**Band gaps for a set of crystals that contain indium**

Table 1 lists the band gaps of 7 crystals that contain indium, calculated at the PBEsol level with GPAW 26.7.0. Each structure had been relaxed with r2SCAN+D3(BJ) before the present calculations. Unlike the other columns, the mean atomic mass is obtained from the formula rather than from the calculations.

```
crystal	mean atomic mass (u)	band gap (eV)
GaInS2 (R3m)	62.17	0.9
Ga3In5S8 (P3m1)	64.98	0.9
InS (P6_3/mmc)	73.44	0.7
Ga2In2Se3S (P3m1)	79.76	0.6
GaInTeSe (R3m)	97.78	0.4
Ga3In5Se8 (P3m1)	88.44	0.4
Ga3In5Te8 (P3m1)	112.75	0.3
```

There is a clear tendency for the mean atomic mass to be lower in crystals whose band gap is larger. A steady fall of the band gap is seen when one element is replaced by the next heavier one of its group: Ga3In5S8 0.9 eV, Ga3In5Se8 0.4 eV, Ga3In5Te8 0.3 eV. A mean band gap of 0.8 eV is found for the 4 crystals that contain sulfur, and one of 0.4 eV for all others.